# Calculated values: maximum atomic spin moment and gap between filled and empty levels of point defects in crystals that contain silicon

Listed here are 8 point defects in crystals that contain silicon together with their maximum atomic spin moment and gap between filled and empty levels. All values were obtained from TASK calculations carried out in GPAW 26.7.0. For the relaxation of the structures, which was done first, r2SCAN was used.

```
crystal     crystal structure                                      defect  max. spin moment of an atom (μB)  gap between filled and empty levels (eV)
NaLiSiH6                F-43m                 H vacancy, cell of 35 atoms                              0.16                                      1.47
SiS2                    I-42d                  Cu-doped, cell of 24 atoms                              0.18                                      0.00
Si9Ge                      Cm  Si vacancy (site 8 of 9), cell of 29 atoms                              0.20                                      0.00
HfTi2Si3C6               P31m                                     16.7% B                              0.23                                      0.02
SiN2                     Pa-3                  Sb-doped, cell of 24 atoms                              0.25                                      0.34
HfSiC2                    R3m                Hf vacancy, cell of 27 atoms                              0.29                                      0.00
SiC                  wurtzite                                    6.25% Au                              0.57                                      0.31
SiGe              zinc blende                  Nb-doped, cell of 54 atoms                              0.87                                      0.00
```

Of the crystals listed, Nb-doped SiGe has the largest maximum atomic spin moment, at 0.87 μB, and the H vacancy in NaLiSiH6 has the smallest, at 0.16 μB. The gap between filled and empty levels and the maximum atomic spin moment of these crystals show no evident connection.